### Overview of lattice parameter a and formation energy in crystals of space group Pmm2 that contain phosphorus

For 16 crystals of space group Pmm2 that contain phosphorus, we calculated the lattice parameter a and formation energy with r2SCAN in GPAW, and the results are collected below. No calculation is needed for the mean atomic mass, which is fixed by the chemical formula.

| crystal | mean atomic mass (u) | a (Å) | formation energy (eV/atom) |
|---|---|---|---|
| In4Sb3P | 107 | 4.51 | -0.26 |
| Al4Sb3P | 63 | 4.24 | -0.35 |
| AlIn5As5P | 84 | 4.23 | -0.43 |
| AlIn5As4P2 | 80 | 4.21 | -0.43 |
| AlIn5As2P4 | 73 | 4.17 | -0.43 |
| AlIn5P6 | 66 | 4.12 | -0.44 |
| ZnSnAsP | 72 | 4.07 | -0.27 |
| Al3InSbP3 | 51 | 4.07 | -0.50 |
| MgCoPI | 60 | 3.85 | -0.36 |
| CoNiAsP | 56 | 3.48 | -0.31 |
| Nb4AsP3 | 67 | 3.36 | -1.03 |
| TaNbP2 | 84 | 3.32 | -1.07 |
| Ta2WMoP4 | 96 | 3.28 | -0.77 |
| Ta2ReMoP4 | 96 | 3.27 | -0.70 |
| TaWMo2P4 | 85 | 3.25 | -0.71 |
| TaNbMo2P4 | 74 | 3.24 | -0.88 |

A higher formation energy tends to go with a larger lattice parameter a, although not in every case. One exception is ZnSnAsP against AlIn5As5P: ZnSnAsP has the higher formation energy (-0.27 eV/atom against -0.43 eV/atom), yet its lattice parameter a is smaller, at 4.07 Å compared with 4.23 Å. Likewise, CoNiAsP and AlIn5As4P2 do not follow the trend. The formation energy of CoNiAsP is higher, at -0.31 eV/atom against -0.43 eV/atom for AlIn5As4P2, yet the lattice parameter a of CoNiAsP, 3.48 Å, is smaller than that of AlIn5As4P2, 4.21 Å. Of the crystals in the table, 5 contain tantalum. Their mean lattice parameter a is 3.27 Å, while that of the others is 4.03 Å.